**Table of densities for crystals of space group R3m that contain oxygen**

Below are the densities of 13 crystals of space group R3m that contain oxygen. They were calculated, not measured. The method was SevenNet-0, and the program was SevenNet. The mean atomic mass is not a result of the calculations. It follows from the formula.

| crystal | mean atomic mass (u) | density (g/cm³) |
|---|---|---|
| KCNO | 20.28 | 1.6 |
| ScAlMgO4 | 22.89 | 3.4 |
| ScGaO3 | 32.54 | 4.5 |
| Mg2Cd3O5 | 46.58 | 5.1 |
| BaSrTi2O6 | 41.67 | 5.3 |
| MgAlGa3CdO8 | 35.78 | 5.3 |
| BaSrZr2O6 | 50.34 | 5.5 |
| GaCuO2 | 41.32 | 5.6 |
| SrNb3O6 | 46.23 | 6.2 |
| Ga3BiO7 | 48.19 | 6.2 |
| ScGaHgO4 | 54.18 | 6.9 |
| BaSrHf2O6 | 67.79 | 7.8 |
| Ba3LaTa3O12 | 67.67 | 7.8 |

Crystals with a higher mean atomic mass mostly have a higher density as well. An exception appears with Mg2Cd3O5 and GaCuO2. With 46.58 u, Mg2Cd3O5 has the higher mean atomic mass, while GaCuO2 has 41.32 u. The density of Mg2Cd3O5, 5.1 g/cm³, is lower than the 5.6 g/cm³ of GaCuO2. Comparison: Mg2Cd3O5 against GaCuO2. The mean atomic mass is larger for Mg2Cd3O5. Its volume per atom is also larger, 15.09 Å³ against 12.30 Å³. Density equals mean atomic mass divided by volume per atom. The volume difference is the reason Mg2Cd3O5 is less dense. The mean density is 6.6 g/cm³ for the 4 crystals that contain barium. For the rest it is 5.0 g/cm³.